Using the unnamed code with rVV10, the interlayer binding energy, layer spacing and band gap were calculated for 7 sheets that contain tellurium, and the table below presents them side by side.

```
crystal                              form  binding energy of the two layers (J/m²)  layer spacing (Å)  band gap (eV)
WTeSe             turned 180°, Se over Te                                    0.316               7.40           0.74
As2Te2S              parallel, Te over Te                                    0.295              10.41           0.68
BiSbTeSe2            parallel, Se over Bi                                    0.353              10.17           0.58
SnBiSbTe4   parallel, Te over a deeper Te                                    0.420              14.11           0.43
GeBi2Te3Se           parallel, Se over Te                                    0.254              15.04           0.00
GaGeSbTe4            parallel, Te over Te                                    0.336              14.76           0.00
GePbTeSe2            parallel, Se over Pb                                    0.559              10.21           0.00
```

As a tendency, the crystals whose layer spacing is larger show a smaller band gap, even if a few do not fit. SnBiSbTe4 and GePbTeSe2 run against this tendency. SnBiSbTe4 has the larger layer spacing (14.11 Å against 10.21 Å), while its band gap of 0.43 eV is larger than the 0.00 eV of GePbTeSe2. Averaged over the 3 crystals that contain germanium, the band gap comes to 0.00 eV. The remaining crystals give a mean of 0.61 eV.